For 13 crystals of two elements, the mean nearest-neighbour distance and density of states near the Fermi level were calculated with HSE06 using the unnamed code, and the results are collected in the table.

| crystal | structure | mean nearest-neighbour distance (Å) | DOS within 0.2 eV of the Fermi level (states/eV per atom) |
|---|---|---|---|
| Cu2Pt | I4/mmm | 2.5482 | 0.26 |
| AuGe4 | Ccce | 2.6335 | 0.33 |
| Ga3Cu2 | P-3m1 | 2.4957 | 0.34 |
| Al3Pt | P6_3/mmc | 2.5056 | 0.38 |
| Hf2Ni | I4/mcm | 2.6988 | 0.42 |
| GaP | rock salt | 2.5569 | 0.47 |
| TiIr3 | Cu3Au type | 2.7115 | 0.49 |
| VPt2 | Immm | 2.6828 | 0.49 |
| Pt3Re | I4/mmm | 2.7283 | 0.49 |
| Zr5Se4 | I4/m | 2.7593 | 0.53 |
| Cu2W | P6/mmm | 2.4689 | 0.55 |
| CoW | Pmma | 2.5592 | 0.63 |
| V7Mn | I4/mmm | 2.5123 | 0.95 |

Comparing the mean nearest-neighbour distance with the density of states near the Fermi level gave no clear pattern for the crystals in the table.